Elastic constant C44, formation energy and mean nearest-neighbour distance of crystals that contain aluminium

UPET was used with PET-OMat-S for all entries. The table holds elastic constant C44, formation energy and mean nearest-neighbour distance. It covers 11 crystals that contain aluminium.

\begin{tabular}{lrrrr}
\hline
crystal & structure & C44 (GPa) & formation energy (eV/atom) & mean nearest-neighbour distance (Å) \\
\hline
MgAl2GeC & P3m1 & 41.76 & 0.13 & 2.29 \\
Al4In & R-3m & 7.52 & 0.10 & 2.86 \\
NbAlC2 & R-3m & 88.33 & -0.04 & 2.19 \\
TiNbAl2 & R-3m & 24.36 & -0.15 & 2.87 \\
AlIrMo2 & P4/mmm & 158.20 & -0.22 & 2.76 \\
Al6CuIr & P-6m2 & 27.09 & -0.30 & 2.52 \\
Mn4Al5Ni & P4/mmm & 119.74 & -0.37 & 2.58 \\
Al2Ga3P4N & R3m & 42.65 & -0.42 & 2.24 \\
Al8Pt5Ru3 & Pm-3m & 99.78 & -0.90 & 2.63 \\
Al6Pt3Ir & P3m1 & 78.34 & -0.95 & 2.53 \\
Mg2NbAlS6 & R3 & 10.49 & -1.07 & 2.39 \\
\hline
\end{tabular}

The formation energy and the elastic constant C44 show no clear relation in this table. AlIrMo2 has the highest elastic constant C44 in the table, at 158.20 GPa. Al4In has the lowest, at 7.52 GPa.